# Crystals that contain selenium: calculated density, density of states near the Fermi level and formation energy

Using VASP 6.6.1 with LDA, we computed the density, density of states near the Fermi level and formation energy of 9 crystals that contain selenium, and the table reports the results. The column for the mean atomic mass is derived from the formula rather than from the calculations. Because LDA usually gives volumes slightly smaller than measured, the densities it gives are usually slightly too high. Whether each of these crystals can actually be made is not shown by such calculations. Some of them are known only on paper.

```
crystal    structure  density (g/cm³)  DOS within 0.2 eV of the Fermi level (states/eV per atom)  formation energy (eV/atom)  mean atomic mass (u)
ReWSe3S         P3m1              9.4                                                      0.565                      -0.435                106.50
MnHgTeSe        R-3m              8.8                                                      0.569                      -0.128                115.52
HfReSe2S2      P-6m2              8.1                                                      0.440                      -0.731                 97.79
Cd5Te3Se2       R-3m              7.5                                                      0.336                      -0.316                110.28
Na2Hg2SeC      P-6m2              7.2                                                      0.275                       0.498                 89.69
VCoSe4          Cmmm              6.5                                                      0.801                      -0.379                 70.96
Zn3SeC          Pmmm              6.3                                                      0.152                       0.281                 57.42
InGeSbSe4      I-4m2              6.1                                                      0.217                      -0.238                 89.30
CuSbSe2         P3m1              5.9                                                      0.528                       0.008                 85.81
```

Crystals with a higher density tend to have a higher mean atomic mass as well, although the trend is not strict. An example that departs from the trend is VCoSe4. Its density of 6.5 g/cm³ lies above the 6.1 g/cm³ of InGeSbSe4, yet its mean atomic mass is lower: 70.96 u against 89.30 u. For InGeSbSe4 the mean atomic mass is higher than for VCoSe4, yet its density is lower. The reason is the volume per atom, which is 24.17 Å³ for InGeSbSe4 and 18.13 Å³ for VCoSe4. As density is the mean atomic mass divided by this volume, the extra room taken by the atoms of InGeSbSe4 more than offsets their greater mass. Among these crystals, ReWSe3S has the highest density, 9.4 g/cm³, and CuSbSe2 the lowest, 5.9 g/cm³.